**Worked example: formation energy and density of crystals that contain cadmium**

For 19 crystals that contain cadmium, the formation energy and density are given in the following table. The values were obtained from calculations with PET-OMAD-S+D3(BJ) in UPET 0.3.1. It should be kept in mind that the mean atomic mass follows from the formula and is not a result of the calculations.

| crystal | formation energy (eV/atom) | mean atomic mass (u) | density (g/cm³) |
|---|---|---|---|
| KYCd2Cl8 (Cm) | −1.648 | 53.04 | 3.4 |
| CdCl2 (fluorite) | −0.989 | 61.10 | 4.6 |
| Cd3Bi2S2Cl8 (C2/m) | −0.965 | 73.53 | 5.0 |
| Cd2BrCl3 (P-6m2) | −0.922 | 68.51 | 3.9 |
| MgZnCd2S4 (Cm) | −0.907 | 55.34 | 4.2 |
| MgZn2CdSe4 (Pm) | −0.693 | 72.92 | 5.1 |
| CdS (wurtzite) | −0.665 | 72.23 | 5.0 |
| ZnCd3Se2S2 (Pm) | −0.585 | 78.08 | 5.4 |
| Mg2Cd2Te3Se (C2) | −0.582 | 91.90 | 5.0 |
| Cd3Se2S (Cc) | −0.540 | 87.87 | 5.6 |
| Mg2Cd3Hg3Se8 (P222) | −0.514 | 101.21 | 6.2 |
| MgCdTe2 (I-42d) | −0.509 | 97.98 | 5.0 |
| ZnCd3Se4 (Pmc2_1) | −0.507 | 89.81 | 5.8 |
| ZnCd3Se4 (Amm2) | −0.497 | 89.81 | 5.8 |
| Cd3TeSeS (Pmm2) | −0.456 | 95.98 | 5.7 |
| Zn5CdTe3Se3 (P3m1) | −0.401 | 88.25 | 5.8 |
| InCd2AuSe4 (I-42m) | −0.309 | 106.56 | 6.6 |
| CdCu2SnSe4 (I-42m) | −0.268 | 84.26 | 6.0 |
| CdAu2SiTe4 (I-42m) | 0.054 | 130.60 | 7.4 |

In general, the density tends to be higher where the formation energy is higher. This is a tendency, not a strict rule. An exception to this tendency is formed by Cd3TeSeS and Mg2Cd3Hg3Se8. The formation energy of Cd3TeSeS is higher (−0.456 eV/atom against −0.514 eV/atom), yet its density (5.7 g/cm³) is lower than that of Mg2Cd3Hg3Se8 (6.2 g/cm³). The formation energy ranges from −1.648 eV/atom for KYCd2Cl8 to 0.054 eV/atom for CdAu2SiTe4.